Table of distance to the site's neighbours, substitution energy and change in volume per atom for mercury-doped crystals

Calculated values only: distance to the site's neighbours, substitution energy and change in volume per atom of 13 mercury-doped crystals, obtained with UPET at the PET-OMat-S+D3(BJ) level.

```
crystal    crystal structure                      defect  mean distance to neighbours (Å)  substitution energy (eV)  change in volume (%)
SrLaAlO4                I4mm  Hg-doped, cell of 35 atoms                            2.232                      9.95                   5.6
GaInO3                    Cm  Hg-doped, cell of 30 atoms                            2.227                      4.93                   2.8
NaBr               rock salt  Hg-doped, cell of 32 atoms                            3.102                      3.42                   2.5
ZnCN2                  I-42d  Hg-doped, cell of 48 atoms                            2.286                      2.23                   2.3
AlGaIn2P4               P3m1  Hg-doped, cell of 32 atoms                            2.533                      1.86                   1.4
RbAu               CsCl type  Hg-doped, cell of 32 atoms                            3.663                     -0.12                   1.0
Al2SeS                 P-6m2  Hg-doped, cell of 32 atoms                            2.605                      1.40                   0.7
Ga2SeS                 P-6m2  Hg-doped, cell of 32 atoms                            2.626                      1.51                   0.6
AlSb                    Pa-3  Hg-doped, cell of 32 atoms                            2.812                      0.35                   0.6
AlBP2                  P-4m2  Hg-doped, cell of 32 atoms                            2.448                      1.89                   0.6
Ga3InAs4                Amm2  Hg-doped, cell of 32 atoms                            2.585                      0.99                  -0.2
YAlN2                   R-3m  Hg-doped, cell of 28 atoms                            2.420                      6.06                  -0.4
InSe                   P-6m2  Hg-doped, cell of 32 atoms                            2.727                      0.91                  -0.4
```

At 9.95 eV, the substitution energy of Hg-doped SrLaAlO4 is the highest in the set, while Hg-doped RbAu sits at the bottom with -0.12 eV. In general, the distance to the site's neighbours falls as the substitution energy rises, with a few departures. Hg-doped NaBr and Hg-doped Ga3InAs4 go against this: Hg-doped NaBr has the higher substitution energy (3.42 eV against 0.99 eV), yet its distance to the site's neighbours is larger, 3.102 Å against 2.585 Å. Energies below refer to neutral defects and to atoms exchanged with the pure elements.